Calculations with PBEsol in VASP yield the work function and density of states near the Fermi level of 13 films with (100) faces, which the table collects. Relaxation of the crystal structures had been done with LDA before the present calculations.

| crystal | crystal structure | film | work function (eV) | DOS within 0.2 eV of the Fermi level (states/eV per atom) |
|---|---|---|---|---|
| InAu3(100) | Pmmn | 9.4 Å | 4.936 | 0.40 |
| Ni6Pt(100) | C2/m | 14.9 Å | 4.819 | 1.62 |
| NiAs2(100) | Pnnm | 11.7 Å | 4.776 | 0.31 |
| Nb2AsP(100) | Imm2 | 10.0 Å | 4.621 | 0.59 |
| CdGeTe2(100) | – | 12 Å, Cd at the surface | 4.597 | 0.32 |
| CoGe(100) | C2/m | 5.6 Å | 4.520 | 0.80 |
| WMoSi4(100) | C2/m | 15.6 Å | 4.496 | 0.29 |
| TaW(100) | Cmmm | 11.1 Å | 4.138 | 1.07 |
| TiGe2(100) | Fddd | 6.2 Å | 4.084 | 0.87 |
| Nb2W3Mo2(100) | C2/m | 9.9 Å | 3.937 | 0.75 |
| Ta5VC6(100) | C2/m | 19.8 Å | 3.706 | 0.31 |
| Hf2Ta3(100) | C2/m | 6.9 Å | 3.342 | 1.29 |
| ZrTiN(100) | Pmn2_1 | 7.8 Å | 3.100 | 0.82 |

No crystal here exceeds Ni6Pt(100) in density of states near the Fermi level, and none falls below WMoSi4(100). No tendency connects the density of states near the Fermi level with the work function among these crystals.